The change in volume per atom and distance to the site's neighbours of 8 point defects in crystals that contain vanadium were calculated with PET-OMAD-S in UPET 0.3.1, and the results are collected in the following table.

```
crystal  crystal structure                      defect  change in volume (%)  mean distance to neighbours (Å)
V3Sn                 Pm-3n                    16.7% Mo                 1.736                           2.8618
VB2                 P6/mmm   W-doped, cell of 24 atoms                 1.661                           2.3182
V                      bcc  Ti-doped, cell of 32 atoms                 0.718                           2.6374
ZrVC2               P4/mmm   N-doped, cell of 32 atoms                 0.119                           2.2858
TiVRuC               P-3m1                    12.5% Ir                 0.110                           2.7730
V6OsGe                Pm-3  As-doped, cell of 32 atoms                −0.132                           2.6314
V5SiB2              I4/mcm   O-doped, cell of 32 atoms                −0.637                           2.0872
TaVC2               P4/mmm  Ti-doped, cell of 32 atoms                −0.856                           2.1222
```

V3Sn with 16.7% Mo and O-doped V5SiB2 mark the two ends of the distance to the site's neighbours range, at 2.8618 Å and 2.0872 Å respectively. A larger distance to the site's neighbours is, for most entries, accompanied by a larger change in volume per atom. The trend does not hold for TiVRuC with 12.5% Ir and W-doped VB2. Although the distance to the site's neighbours of TiVRuC with 12.5% Ir, 2.7730 Å, is larger than that of W-doped VB2, 2.3182 Å, the change in volume per atom of TiVRuC with 12.5% Ir (0.110 %) is smaller than that of W-doped VB2 (1.661 %).